Computed density of states near the Fermi level and work function of films that contain zinc

For 12 films that contain zinc, the density of states near the Fermi level and work function given here were computed with PBE, using Quantum ESPRESSO 7.5.

| crystal | crystal structure | film | DOS within 0.2 eV of the Fermi level (states/eV per atom) | work function (eV) |
|---|---|---|---|---|
| Zr10Zn3Au2(100) | – | 8 Å, Au at the surface | 1.177 | 3.637 |
| ZnAl2(0001) | – | 7 Å, Al at the surface | 0.495 | 3.679 |
| BaZn2(001) | Imma | 4.1 Å | 1.046 | 2.341 |
| Zr10Zn3Cd2(100) | – | 8 Å, Cd at the surface | 1.128 | 3.444 |
| ZnCd(11-20) | WC type | 7.3 Å | 0.450 | 4.010 |
| Zn2Ga9Sn(010) | – | 8 Å, Zn at the surface | 0.424 | 4.188 |
| ZnGa8Pt(010) | – | 12 Å, Ga at the surface | 0.392 | 4.014 |
| Zn3Ag2(10-10) | – | 12 Å, Ag at the surface | 0.290 | 4.655 |
| ZnIn2(101) | I4/mcm | 10.8 Å | 0.510 | 3.926 |
| Zr2Zn(100) | – | 8 Å, Zn at the surface | 1.193 | 3.471 |
| ZrNbZn2(010) | Amm2 | 4.7 Å | 0.809 | 3.527 |
| Zn2NiCu(110) | – | 8 Å, Ni at the surface | 0.502 | 4.661 |

Crystals with a larger work function tend to have a lower density of states near the Fermi level, though the trend is not strict. Not every pair follows it, however. For Zn2NiCu(110) the work function is 4.661 eV and for ZnGa8Pt(010) it is 4.014 eV, so Zn2NiCu(110) has the larger work function, but its density of states near the Fermi level of 0.502 states/eV per atom is higher than the 0.392 states/eV per atom found for ZnGa8Pt(010).

Another departure from the trend appears with Zr10Zn3Au2(100) and BaZn2(001). Although the work function of Zr10Zn3Au2(100) is larger (3.637 eV compared with 2.341 eV for BaZn2(001)), its density of states near the Fermi level (1.177 states/eV per atom) is higher than that of BaZn2(001) (1.046 states/eV per atom). Separating out the 4 crystals that contain zirconium gives a mean density of states near the Fermi level of 1.077 states/eV per atom for that group and 0.514 states/eV per atom for the remainder.